**Films with (100) faces that contain silicon compared by net spin moment per atom and density of states near the Fermi level**

Here we look at 6 films with (100) faces that contain silicon. For each one, the net spin moment per atom and density of states near the Fermi level were computed with PBE, using GPAW, and the results are collected in the table. The structures used here were relaxed beforehand with PBEsol, another method.

| crystal | crystal structure | film | net moment per atom (μB) | DOS within 0.2 eV of the Fermi level (states/eV per atom) |
|---|---|---|---|---|
| V2Mo3Si10(100) | – | 8 Å, V at the surface | 0.18 | 0.61 |
| Ti4CuSi3(100) | – | 13 Å, Cu at the surface | 0.10 | 0.66 |
| Mn2SiGe(100) | P2_1 | 4.6 Å | 1.14 | 0.66 |
| V2W5Si5Ge3(100) | – | 8 Å, V at the surface | 0.15 | 0.68 |
| Nb2Mo3Si10(100) | – | 8 Å, Nb at the surface | 0.00 | 0.63 |
| HfCoNiSi2(100) | I-4m2 | 5.5 Å | 0.04 | 0.94 |

For net spin moment per atom, the table runs from 0.00 μB for Nb2Mo3Si10(100) up to 1.14 μB for Mn2SiGe(100). It is worth checking whether density of states near the Fermi level and net spin moment per atom are related. In this table they show no clear connection.